The band gap and density of 9 crystals of space group R3m that contain fluorine follow, all computed in VASP with PBEsol. Whether every crystal listed can be made remains open, since calculations of this kind do not show it. Some exist only on paper.

```
crystal    band gap (eV)  density (g/cm³)
Hg2PF                0.0            8.087
HfZnO2F2             3.6            7.923
CaHfO2F2             4.6            6.655
LaYCF                0.0            6.242
LiCd5O3F5            0.8            5.655
CaZrO2F2             4.1            4.562
BaCaI2F2             3.5            4.463
CaTiO2F2             2.8            3.928
Mg2NF                0.0            2.557
```

Knowing the band gap of a crystal here says little about its density. Of all entries, Mg2NF shows the lowest density, 2.557 g/cm³, and Hg2PF the highest density, 8.087 g/cm³.